This page gives calculated maximum gap near the Fermi level, substitution energy and change in volume per atom for 17 chlorine-doped crystals. The calculations were done in the unnamed plane-wave code at the r2SCAN+D3(BJ) level.

| crystal | crystal structure | defect | max. gap near the Fermi level (eV) | substitution energy (eV) | change in volume (%) |
|---|---|---|---|---|---|
| MoSeS | P-6m2 | Cl-doped, cell of 24 atoms | 0.8 | 0.591 | −1.3 |
| HfSe2 | CdI2 type | Cl-doped, cell of 27 atoms | 0.9 | −0.425 | −0.8 |
| Pt2Sn3S10 | C2/m | Cl-doped, cell of 45 atoms | 1.4 | 0.165 | −0.3 |
| ZrHf2S6 | P-3m1 | Cl-doped, cell of 36 atoms | 1.1 | −0.205 | −0.2 |
| SnSeS | P3m1 | Cl-doped, cell of 36 atoms | 0.6 | −0.263 | 0.7 |
| BiSb3Te5Se | R3m | Cl-doped, cell of 40 atoms | 0.4 | −0.203 | 0.7 |
| Bi2Se3 | R-3m | Cl-doped, cell of 35 atoms | 0.5 | −0.224 | 0.7 |
| SnS2 | CdI2 type | Cl-doped, +1.6% biaxial strain in the (0001) plane, cell of 27 atoms | 1.6 | −0.166 | 1.2 |
| Sb2TeSe2 | R3m | Cl-doped, cell of 35 atoms | 0.5 | −0.182 | 1.2 |
| ZnAg2SiS4 | Pc | Cl-doped, cell of 32 atoms | 1.9 | 1.815 | 1.8 |
| In2Ag2Se3S | C2 | Cl-doped, cell of 32 atoms | 0.5 | 0.653 | 2.2 |
| Ba2ScTaO6 | P4/mmm | Cl-doped, cell of 40 atoms | 1.7 | 3.642 | 2.7 |
| Ba2ZrTiO6 | Fm-3m | Cl-doped, cell of 40 atoms | 2.7 | 4.023 | 3.2 |
| CdSn2O3 | C2/m | Cl-doped, cell of 36 atoms | 1.1 | 2.342 | 3.6 |
| LiF | rock salt | Cl-doped, cell of 54 atoms | 9.1 | 3.724 | 4.5 |
| K2TaSbO6 | Fm-3m | Cl-doped, cell of 40 atoms | 2.5 | 5.359 | 5.3 |
| Al2O3 | R-3c | Cl-doped, cell of 40 atoms | 6.5 | 10.428 | 5.7 |

On the whole, the substitution energy and the change in volume per atom go up together: a higher substitution energy tends to come with a larger change in volume per atom. Cl-doped MoSeS and Cl-doped SnSeS do not follow this. The substitution energy of Cl-doped MoSeS is higher (0.591 eV versus −0.263 eV), but its change in volume per atom of −1.3 % is smaller than the 0.7 % of Cl-doped SnSeS.

Defects are treated as neutral throughout, and their energies are for atoms exchanged with the pure elements.